## Surface energy and mean nearest-neighbour distance computed for films that contain copper

Here are 10 films that contain copper. For each I give the surface energy and mean nearest-neighbour distance as I calculated them at the PET-OMAD-S level with UPET.

| crystal | crystal structure | film | surface energy (J/m²) | mean nearest-neighbour distance (Å) |
|---|---|---|---|---|
| GaCu3(0001) | P6_3/mmc | 8.5 Å | 1.274 | 2.552 |
| SrCuP(11-20) | P6_3/mmc | 6.2 Å | 1.061 | 2.495 |
| Cu3AgPt2(010) | Amm2 | 7.4 Å | 1.754 | 2.551 |
| BaCuP(11-20) | P6_3/mmc | 6.3 Å | 0.771 | 2.555 |
| In2Cu(010) | C2/m | 5.2 Å | 0.682 | 2.616 |
| Cu2GeS3(010) | Cc | 11.1 Å | 0.434 | 2.228 |
| Al2Cu(001) | C2/m | 4.5 Å | 0.840 | 2.594 |
| Al7Cu(11-20) | R-3m | 7.1 Å | 1.136 | 2.657 |
| GaCuSe2(110) | I-42d | 10.1 Å | 0.381 | 2.358 |
| Cu2O(111) | Pn-3m | 9.8 Å | 0.849 | 1.824 |

I looked for a trend between mean nearest-neighbour distance and surface energy, but the values look scattered. With a mean nearest-neighbour distance of 2.551 Å, Cu3AgPt2(010) is close to BaCuP(11-20) at 2.555 Å. Their surface energies, though, are 1.754 J/m² and 0.771 J/m².